### A look at volume per atom and density in crystals that contain rhenium

For 10 crystals that contain rhenium, we calculated the volume per atom and density with PBE, using VASP, and gathered the results in the table. The mean atomic mass is not a calculated result. It follows directly from each crystal's formula.

```
crystal              volume per atom (Å³)  density (g/cm³)  mean atomic mass (u)
ReC6 (Im-3m)                        11.16             5.49                 36.90
ReSbC3 (P6/mmm)                     18.17             6.29                 68.80
Cr2Re (cubic Laves)                 12.59            12.76                 96.73
YReSe4 (P4/mmm)                     22.87             7.15                 98.50
CrRe (Fd-3m)                        13.47            14.68                119.10
ZnRe (CsCl type)                    14.10            14.81                125.80
LiRe2 (P6/mmm)                      14.69            14.29                126.45
InReSb2Te (P-4m2)                   28.15             7.93                134.43
BaRe (R-3m)                         24.03            11.18                161.77
ReBi (zinc blende)                  30.16            10.88                197.59
```

The volume per atom generally follows the mean atomic mass. Crystals with a higher mean atomic mass mostly show a larger volume per atom, even if not all of them do. Compare CrRe with ReSbC3. CrRe has a higher mean atomic mass, 119.10 u against 68.80 u, and still its volume per atom, at 13.47 Å³, is smaller than that of ReSbC3, at 18.17 Å³. Likewise, ZnRe has a higher mean atomic mass than YReSe4 (125.80 u and 98.50 u respectively), yet its volume per atom is smaller: 14.10 Å³, compared with 22.87 Å³ for YReSe4. With 96.73 u and 98.50 u, Cr2Re and YReSe4 are almost twins in mean atomic mass. Their volume per atom is another matter: 12.59 Å³ for Cr2Re, 22.87 Å³ for YReSe4.